## Selenium vacancies: defect formation energy, maximum shift of a host atom, maximum gap near the Fermi level and outward shift of the neighbours

For 8 selenium vacancies, the table gives defect formation energy, maximum shift of a host atom, maximum gap near the Fermi level and outward shift of the neighbours. The values come from PBEsol calculations run in VASP.

| crystal | crystal structure | defect | defect formation energy (eV) | max. shift of a host atom (Å) | max. gap near the Fermi level (eV) | mean outward shift of neighbours (Å) |
|---|---|---|---|---|---|---|
| ZnCdSe2 | R3m | Se vacancy (next to 1 Cd and 3 Zn), +2% biaxial strain in the (0001) plane, cell of 27 atoms | 3.1 | 1.335 | 1.28 | 0.0 |
| Cd6TeSe5 | Cm | Se vacancy (site 5 of 5), cell of 23 atoms | 2.7 | 1.227 | 0.76 | -0.2 |
| Zn3SeS2 | P3m1 | Se vacancy (site 1 of 2), cell of 35 atoms | 3.2 | 0.533 | 1.41 | -0.3 |
| Zn4CdSe5 | R3m | Se vacancy (site 4 of 5), cell of 29 atoms | 3.6 | 0.668 | 0.97 | -0.3 |
| Zn4Te3Se | P-4m2 | Se vacancy, cell of 31 atoms | 3.2 | 0.766 | 1.33 | 0.0 |
| Zn2Cd2SeS3 | P3m1 | Se vacancy, cell of 31 atoms | 3.7 | 0.733 | 1.32 | -0.2 |
| CdSe2 | Pa-3 | Se vacancy, cell of 23 atoms | 0.8 | 0.335 | 0.61 | -0.3 |
| Na2SeO3 | P321 | Se vacancy, cell of 35 atoms | 7.7 | 1.077 | 1.87 | -0.4 |

The largest maximum gap near the Fermi level in the table belongs to the Se vacancy in Na2SeO3, at 1.87 eV, and the smallest to the Se vacancy in CdSe2, at 0.61 eV. On the whole, defect formation energy follows maximum gap near the Fermi level: where the maximum gap near the Fermi level is larger, the defect formation energy tends to be higher. The Se vacancy in Zn3SeS2 and the Se vacancy in Zn2Cd2SeS3 go against this: the Se vacancy in Zn3SeS2 has the larger maximum gap near the Fermi level of the two (1.41 eV against 1.32 eV), yet its defect formation energy is lower, 3.2 eV against 3.7 eV. The 5 crystals that contain cadmium have a mean maximum gap near the Fermi level of 0.99 eV, the others one of 1.54 eV. Defect energies here are for neutral defects, with atoms exchanged with the pure elements.